For 15 crystals of the NiAs type, density and volume per atom were computed using r2SCAN in the unnamed code, and the results are collected below. No calculation lies behind the mean atomic mass. It is fixed by the composition in the formula.

```
crystal  density (g/cm³)  mean atomic mass (u)  volume per atom (Å³)
CuI                  6.7                    95                 23.60
WO                  15.4                   100                 10.76
PbSe                 8.0                   143                 29.87
PtTe                12.2                   161                 21.89
MnSb                 6.8                    88                 21.49
SrO                  5.0                    52                 17.20
ZnSe                 6.3                    72                 18.97
TiO                  5.5                    32                  9.58
HgH                 11.7                   101                 14.27
BN                   3.8                    12                  5.38
ZrB                  5.7                    51                 14.79
BaS                  4.2                    85                 33.28
InP                  5.7                    73                 21.07
CdS                  5.8                    72                 20.59
PtSb                12.6                   158                 20.89
```

Broadly, where the mean atomic mass is higher, the density is higher too. BaS and ZrB go against this: BaS has the higher mean atomic mass (85 u against 51 u), yet its density is lower, 4.2 g/cm³ against 5.7 g/cm³. Why BaS is less dense than ZrB despite heavier atoms: more room per atom. Each atom takes 33.28 Å³ in BaS and 14.79 Å³ in ZrB. With density equal to mean atomic mass over volume per atom, this is the reason. Here too the tendency breaks down. With 143 u, PbSe has a higher mean atomic mass than WO (100 u). Its density of 8.0 g/cm³ is nonetheless lower than the 15.4 g/cm³ found for WO. More room per atom (29.87 Å³ against 10.76 Å³) makes PbSe less dense than WO, even though its atoms are heavier. That follows from density being mean atomic mass divided by volume per atom. At 15.4 g/cm³, the density of WO is the highest in the set, while BN sits at the bottom with 3.8 g/cm³.